## Crystals of space group P-4m2 compared by minimum direct gap, density and lattice parameter a

This table covers 12 crystals of space group P-4m2. Their minimum direct gap, density and lattice parameter a were calculated in GPAW 26.7.0 at the PBEsol+D3(BJ) level. The mean atomic mass is not a calculated result but follows from the formula.

<table>
<tr><th>crystal</th><th>mean atomic mass (u)</th><th>minimum direct gap (eV)</th><th>density (g/cm³)</th><th>a (Å)</th></tr>
<tr><td>GaAl3N4</td><td>26</td><td>3.3</td><td>4.009</td><td>3.120</td></tr>
<tr><td>Mg2TeSe</td><td>64</td><td>2.0</td><td>3.708</td><td>4.336</td></tr>
<tr><td>GeSiC2</td><td>31</td><td>1.8</td><td>4.707</td><td>3.148</td></tr>
<tr><td>AlInP2</td><td>51</td><td>1.7</td><td>3.817</td><td>3.974</td></tr>
<tr><td>Zn2SeS</td><td>60</td><td>1.7</td><td>4.991</td><td>3.847</td></tr>
<tr><td>GeSnC2</td><td>54</td><td>1.5</td><td>6.568</td><td>3.368</td></tr>
<tr><td>Zn2TeSe</td><td>84</td><td>1.0</td><td>5.788</td><td>4.097</td></tr>
<tr><td>ZnCdTe2</td><td>108</td><td>1.0</td><td>6.074</td><td>4.361</td></tr>
<tr><td>InAlSb2</td><td>96</td><td>0.8</td><td>5.232</td><td>4.429</td></tr>
<tr><td>ZnHgS2</td><td>83</td><td>0.6</td><td>6.354</td><td>3.905</td></tr>
<tr><td>Cd2TeSe</td><td>108</td><td>0.5</td><td>6.001</td><td>4.394</td></tr>
<tr><td>In2AsP</td><td>84</td><td>0.2</td><td>5.377</td><td>4.185</td></tr>
</table>

Broadly, a higher mean atomic mass goes with a larger lattice parameter a in this set. Zn2SeS runs against this trend: its mean atomic mass is higher than that of AlInP2 (60 u against 51 u), yet its lattice parameter a, at 3.847 Å, is smaller than the 3.974 Å of AlInP2.